This table gives the shear modulus, bulk modulus and elastic constant C11 of 19 crystals of space group I-42d. Every value was computed with PBEsol using the unnamed plane-wave code.

| crystal | shear modulus (GPa) | bulk modulus (GPa) | C11 (GPa) |
|---|---|---|---|
| BeGeN2 | 145.35 | 202.20 | 319 |
| Ti2GaPt2Sb | 58.99 | 153.30 | 211 |
| Hf2InPt2Sb | 66.17 | 149.53 | 224 |
| CuInS2 | 26.78 | 76.18 | 97 |
| AgGaS2 | 21.88 | 72.53 | 94 |
| ZnGeAs2 | 40.15 | 68.16 | 105 |
| Mg2GeO4 | 34.38 | 67.41 | 91 |
| ZnPbP2 | 33.93 | 64.41 | 93 |
| AlInAs2 | 32.78 | 63.82 | 93 |
| InCuSe2 | 22.77 | 63.28 | 81 |
| Al2GeSe | 30.83 | 60.21 | 86 |
| ScAgSe2 | 6.66 | 55.16 | 60 |
| Ga2GeTe | 30.21 | 51.54 | 79 |
| TlAgSe2 | 12.86 | 49.67 | 59 |
| GaAgTe2 | 18.25 | 49.12 | 66 |
| TlCuTe2 | 17.04 | 45.74 | 59 |
| In2GeTe | 19.09 | 41.84 | 58 |
| LiInS2 | 16.13 | 39.48 | 49 |
| LiYS2 | 5.06 | 33.45 | 33 |

At 202.20 GPa, the bulk modulus of BeGeN2 is the highest listed. LiYS2 sits at the other end with 33.45 GPa. Across the table, elastic constant C11 mostly increases along with bulk modulus, so a higher bulk modulus tends to mean a higher elastic constant C11. Mg2GeO4 and AlInAs2 run against this tendency: Mg2GeO4 has the higher bulk modulus of the two (67.41 GPa against 63.82 GPa), yet its elastic constant C11 is lower (91 GPa against 93 GPa).